For 14 point defects in crystals that contain aluminium, the maximum shift of a host atom and defect formation energy below were calculated with PET-OMAD-S in UPET.

| crystal | crystal structure | defect | max. shift of a host atom (Å) | defect formation energy (eV) |
|---|---|---|---|---|
| AlGa2N3 | Cmc2_1 | Al-on-Ga antisite (site 2 of 2), cell of 24 atoms | 0.048 | -1.7 |
| Al3P2N | C222 | N-on-P antisite (site 1 of 3), cell of 24 atoms | 0.316 | -0.6 |
| Nb6AlGa | Pm-3 | Al-on-Nb antisite, cell of 32 atoms | 0.109 | -0.3 |
| Al3GaAs2P2 | Cm | P-on-As antisite (next to 2 Al and 2 Ga), cell of 32 atoms | 0.072 | -0.2 |
| AlIn2N3 | Imm2 | H interstitial, cell of 31 atoms | 0.145 | 0.6 |
| TiAl3 | I4/mmm | Ti vacancy, cell of 35 atoms | 0.152 | 0.7 |
| Al12Mo | Im-3 | B interstitial, cell of 27 atoms | 0.188 | 0.8 |
| AlCu | R-3m | Cu vacancy, cell of 31 atoms | 0.055 | 0.8 |
| AlBSb2 | R3m | Sb vacancy (next to 3 Al and 1 B), cell of 27 atoms | 0.623 | 0.9 |
| Na2Al2SiGe | P4mm | Na vacancy (next to 4 Al, 1 Ge, 4 Na and 4 Si), cell of 23 atoms | 0.119 | 1.0 |
| AlGaAu | I-4m2 | Ga-on-Au antisite, +4.5% biaxial strain in the (001) plane, cell of 24 atoms | 0.066 | 1.1 |
| Ti2Al3Co3 | P-4m2 | Ti vacancy (next to 8 Al and 4 Co), cell of 31 atoms | 0.224 | 1.5 |
| Zr4Al3 | P6/mmm | Zr-on-Al antisite, cell of 28 atoms | 0.060 | 2.6 |
| Y2Sc3AlN6 | Cm | N vacancy (next to 1 Sc and 4 Y), cell of 35 atoms | 0.149 | 3.4 |

Here the defect formation energy does not follow the maximum shift of a host atom in any clear pattern. The Sb vacancy in AlBSb2 has the largest maximum shift of a host atom in the table, 0.623 Å. The Al-on-Ga antisite in AlGa2N3 has the smallest maximum shift of a host atom, 0.048 Å.